Crystals that contain tungsten: mean nearest-neighbour distance and formation energy

For 11 crystals that contain tungsten, the table gives mean nearest-neighbour distance and formation energy. The values come from PBE calculations run in CP2K.

| crystal | structure | mean nearest-neighbour distance (Å) | formation energy (eV/atom) |
|---|---|---|---|
| W3GePb5 | Fmm2 | 2.8320 | 0.932 |
| NiW2 | fluorite | 2.4968 | 0.799 |
| RuW7 | P-4m2 | 2.5874 | 0.145 |
| NbW2SiGe5 | Cm | 2.6997 | -0.037 |
| PdWSi | Pnma | 2.4527 | -0.159 |
| WMo2N3 | P-6m2 | 2.1677 | -0.411 |
| TiWC | Pna2_1 | 2.1045 | -0.517 |
| NbWO4 | P-42_1m | 2.0013 | -2.230 |
| BaSrWMoO6 | P4mm | 2.1637 | -2.407 |
| Nb2WO8 | Cmmm | 1.9128 | -2.448 |
| ZrWO5 | I4mm | 1.8720 | -2.632 |

Crystals with a higher formation energy mostly have a larger mean nearest-neighbour distance as well. NiW2 and NbW2SiGe5 go against this: NiW2 has the higher formation energy of the two (0.799 eV/atom against -0.037 eV/atom), yet its mean nearest-neighbour distance is smaller, 2.4968 Å against 2.6997 Å. At the top of the range in mean nearest-neighbour distance stands W3GePb5 with 2.8320 Å. At the bottom stands ZrWO5 with 1.8720 Å.